Calculated volume per atom, elastic constant C33 and transverse speed of sound of crystals of three elements

Listed below are the volume per atom, elastic constant C33 and transverse speed of sound of 9 crystals of three elements, as calculated in CP2K 2026.2 with PBE.

| crystal | structure | volume per atom (Å³) | C33 (GPa) | transverse speed of sound (km/s) |
|---|---|---|---|---|
| ZnCd2Se3 | P3m1 | 27.990 | 82.7 | 1.8 |
| Ga2AsP | R3m | 22.453 | 143.9 | 3.2 |
| ZrZn2In | P4/mmm | 18.642 | 139.5 | 2.7 |
| LiAlS2 | P3m1 | 20.194 | 53.8 | 3.0 |
| Al2NiRu | P4/mmm | 12.944 | 310.1 | 3.8 |
| SiGe2Pb | P-4m2 | 27.277 | 78.2 | 2.2 |
| ZrZn2Al | P4/mmm | 16.893 | 165.3 | 3.3 |
| Al4AsP3 | R3m | 21.560 | 157.9 | 4.2 |
| LiSbS2 | R-3m | 20.854 | 67.0 | 2.7 |

As a general tendency, rather than a rule, the crystals with a higher transverse speed of sound are also those with a higher elastic constant C33. LiAlS2 departs from this tendency: its transverse speed of sound is higher than that of ZnCd2Se3 (3.0 km/s against 1.8 km/s), yet its elastic constant C33 is lower (53.8 GPa against 82.7 GPa). A mean elastic constant C33 of 171.8 GPa is found for the 4 crystals that contain aluminium, compared with 102.3 GPa for the rest of the table. Among these crystals, the elastic constant C33 is highest for Al2NiRu (310.1 GPa) and lowest for LiAlS2 (53.8 GPa).